Formation energy and mean nearest-neighbour distance in crystals that contain silver

Below are formation energy and mean nearest-neighbour distance for 18 crystals that contain silver. The values come from PW91 calculations run in VASP. The formula alone gives the mean atomic mass. It is not an output of the calculations.

| crystal | structure | mean atomic mass (u) | formation energy (eV/atom) | mean nearest-neighbour distance (Å) |
|---|---|---|---|---|
| AgMo | WC type | 102 | 0.5085 | 2.7729 |
| AgMo | R-3m | 102 | 0.5038 | 2.7735 |
| KAgMo2C2 | P-6m2 | 60 | 0.4595 | 2.3263 |
| ScAgC2 | P4/nmm | 44 | 0.1316 | 1.8090 |
| InAg2Sn | Cmmm | 112 | 0.0446 | 3.1227 |
| AgSn2 | fluorite | 115 | 0.0424 | 2.9485 |
| TiAg | P-3m1 | 78 | 0.0357 | 2.8396 |
| Cu5AgSn6 | R-3 | 95 | -0.0059 | 2.6346 |
| MgAg4Ge | P-6m2 | 88 | -0.0258 | 2.7420 |
| In7Ag4Sn | P-43m | 113 | -0.0305 | 2.9113 |
| NaAlAg3 | P6/mmm | 75 | -0.0681 | 2.7933 |
| Li2Ag | R3m | 41 | -0.1144 | 2.7849 |
| Hf2CdAg | P4mm | 144 | -0.1156 | 2.9909 |
| AgPt3B | P6/mmm | 141 | -0.2097 | 2.2831 |
| KAgO | half-Heusler | 54 | -0.4083 | 2.6500 |
| KIn2AgSe4 | I-4 | 87 | -0.6179 | 2.7082 |
| LaAgBiSb | P4/nmm | 144 | -0.6999 | 3.0910 |
| YAg2AuCl6 | Fm-3m | 71 | -0.7931 | 2.8335 |

AgMo (WC type) has the highest formation energy in the table, 0.5085 eV/atom. YAg2AuCl6 has the lowest, -0.7931 eV/atom. In this table, formation energy and mean nearest-neighbour distance show no clear relation.